I calculated the band gaps of 14 crystals of space group I-4 with PBE0@PBE, running GPAW 26.7.0, and set out the values in the table below. The atomic positions and cell shapes are those obtained by an earlier relaxation with PBEsol. I have included the mean atomic mass for reference. It is taken from the formula, not computed.

```
crystal,mean atomic mass (u),band gap (eV)
LiH2N,6,5.58
LiSiBO4,16,9.26
LiSiBS4,25,4.66
BPS4,28,3.98
Si4SnC5,29,3.11
HfSi5N8,31,5.50
Mg2SiSnN4,31,4.04
Zr2SiGeO8,34,6.95
SiGeS4,38,4.15
YAl2InN4,39,3.67
AlBiO4,50,3.96
Ga2CdSe4,81,2.97
ZnIn2Se4,87,2.47
MgZnCd2Te4,103,2.70
```

Looking down the table, I see that the crystals with a higher mean atomic mass mostly show a smaller band gap. Consider Zr2SiGeO8 and BPS4. The mean atomic mass is 34 u for Zr2SiGeO8 and 28 u for BPS4, so Zr2SiGeO8 has the higher mean atomic mass. Its band gap, however, is larger: 6.95 eV, as against 3.98 eV. A further exception concerns SiGeS4 and Si4SnC5: SiGeS4 has the higher mean atomic mass (38 u against 29 u), yet its band gap of 4.15 eV is larger than the 3.11 eV of Si4SnC5.